The following table covers 11 crystals of space group Pmm2 that contain oxygen. The density and volume per atom given there were calculated in UPET with PET-MAD-S 1.6.

| crystal | density (g/cm³) | volume per atom (Å³) |
|---|---|---|
| ZrHfNb2O8 | 7.47 | 10.81 |
| Hf3GeO8 | 9.27 | 10.98 |
| K2TaNbO6 | 5.75 | 12.93 |
| Sr2HfTiO6 | 6.31 | 13.09 |
| ZrWO5 | 6.31 | 13.35 |
| HfTiPb2O6 | 9.00 | 13.59 |
| AuSn2AsO6 | 7.36 | 13.65 |
| ZrNbGe2O6 | 5.16 | 13.69 |
| MoTeO6 | 4.83 | 13.72 |
| CrW2MoO12 | 5.29 | 13.89 |
| HfTi2WO8 | 4.62 | 17.54 |

Crystals with a larger volume per atom tend, on the whole, to have a lower density. For HfTiPb2O6 and K2TaNbO6 the tendency is reversed. The volume per atom is 13.59 Å³ for HfTiPb2O6 and 12.93 Å³ for K2TaNbO6, while the density is 9.00 g/cm³ and 5.75 g/cm³, so that the density of HfTiPb2O6 is higher despite its larger volume per atom. The higher density of HfTiPb2O6 compared with K2TaNbO6 comes from the mass of its atoms. They weigh 73.7 u on average, against 44.8 u, which outweighs the larger volume per atom of HfTiPb2O6. AuSn2AsO6 and CrW2MoO12 have nearly the same volume per atom (13.65 Å³ and 13.89 Å³) but clearly different values of density (7.36 g/cm³ and 5.29 g/cm³).